The table lists the band gaps of 12 crystals that contain zinc, calculated with LDA in GPAW 26.7.0. Before these calculations, the crystal structures were relaxed with HSE06. Only the mean atomic mass is taken from the formula. The calculations do not supply it.

| crystal | structure | band gap (eV) | mean atomic mass (u) |
|---|---|---|---|
| ZnCdPbSe3 | P3m1 | 0.93 | 103.65 |
| MgZnPbSe3 | P3m1 | 1.08 | 88.97 |
| Ba3ZnN2O | P4/mmm | 0.29 | 74.48 |
| Zn2AlAgSe4 | I-42m | 0.86 | 72.69 |
| ZnSiSbAs | C2 | 0.22 | 72.54 |
| ZnSnP2 | I-42d | 0.64 | 61.51 |
| Zn6TeS5 | P31m | 1.46 | 56.68 |
| ZnSiAsP | I2_12_12_1 | 1.09 | 49.84 |
| ZnS | P6_3mc | 1.84 | 48.72 |
| Zn2SiSnO6 | R3 | 2.19 | 37.35 |
| Zn2SiO4 | I-42d | 2.71 | 31.83 |
| ZnSiN2 | Pna2_1 | 3.40 | 30.37 |

Where the band gap is larger, the mean atomic mass tends to be lower. An exception: ZnCdPbSe3 has a larger band gap than ZnSiSbAs (0.93 eV against 0.22 eV), and still its mean atomic mass of 103.65 u is higher than that of ZnSiSbAs, 72.54 u. The tendency fails for MgZnPbSe3 and ZnSnP2 too. With 1.08 eV against 0.64 eV, the band gap of MgZnPbSe3 is larger, yet its mean atomic mass, 88.97 u, is higher than the 61.51 u found for ZnSnP2. The band gap ranges from 0.22 eV for ZnSiSbAs to 3.40 eV for ZnSiN2. MgZnPbSe3 and ZnSiAsP have nearly the same band gap (1.08 eV and 1.09 eV), but their mean atomic mass differs clearly: 88.97 u against 49.84 u.